The basal-plane Drude plasma energy and bulk modulus of 17 crystals that contain copper were calculated with PBEsol in the unnamed code and are listed below.

```
crystal	structure	basal-plane Drude plasma energy (eV)	bulk modulus (GPa)
ScCu2	I4/mmm	4.9	115.80
Ga2Cu3Ag	P3m1	8.3	120.77
Al2NiCu	P4/mmm	6.9	152.81
TiAl4Cu	I4/mmm	3.7	82.54
Zn2CuAg	P4/mmm	9.2	125.12
CuMo	P4/mmm	8.7	223.43
Cu3Pt2	P-3m1	2.6	169.48
Y3Zn2Cu	P4/mmm	3.6	69.96
Al2CuRu	P4/mmm	5.9	171.66
TiTaCu2	P-6m2	4.4	151.12
CuRu3	P4/mmm	7.9	280.25
Al4CuIr	I422	6.0	137.64
InCuSn	R-3m	7.3	73.29
Ti3AlCu2	P4/mmm	4.8	133.84
CoNiCuMo	I-4m2	5.0	250.31
La2CuAu	P4/mmm	5.3	64.36
Ti2CuW	P4/mmm	4.9	164.57
```

Zn2CuAg has the highest basal-plane Drude plasma energy in the table, 9.2 eV, and Cu3Pt2 the lowest, 2.6 eV. There is no clear relation between the basal-plane Drude plasma energy and the bulk modulus of these crystals. Average basal-plane Drude plasma energy of the 4 crystals that contain titanium: 4.5 eV. Of the others: 6.3 eV.